Work function and surface energy across films that contain silicon, as calculated

Using PBEsol as implemented in Quantum ESPRESSO, we computed the work function and surface energy of 12 films that contain silicon, and the table shows them side by side.

```
crystal,crystal structure,film,work function (eV),surface energy (J/m²)
PdPtSiGe(100),Pmn2_1,7.2 Å,4.77,1.537
VW2Si6(001),Immm,19.0 Å,4.91,3.054
Pt2Si(010),Pnma,5.5 Å,5.04,1.836
BeSiP2(11-20),R3m,5.4 Å,5.58,1.116
BaSi(100),Cmcm,7.4 Å,3.09,0.879
TaSi2(0001),P6_222,6.6 Å,4.28,2.603
FeSiGe(010),Ima2,11.4 Å,4.88,1.908
WSiGe(010),Cm,4.6 Å,4.67,2.073
TiSiGe(001),C2/c,4.3 Å,3.96,1.790
TiWSi4(110),F222,4.0 Å,4.22,2.485
VPtSi(10-10),P6_3/mmc,3.6 Å,4.95,2.119
NiSi(010),Pmmn,11.5 Å,4.96,1.931
```

No other crystal in the table reaches the surface energy of VW2Si6(001), 3.054 J/m², and none falls below that of BaSi(100), 0.879 J/m². As far as this table goes, work function and surface energy appear unrelated. Splitting the table helps: the 3 entries that contain tungsten average 2.537 J/m² in surface energy, the remaining ones 1.747 J/m².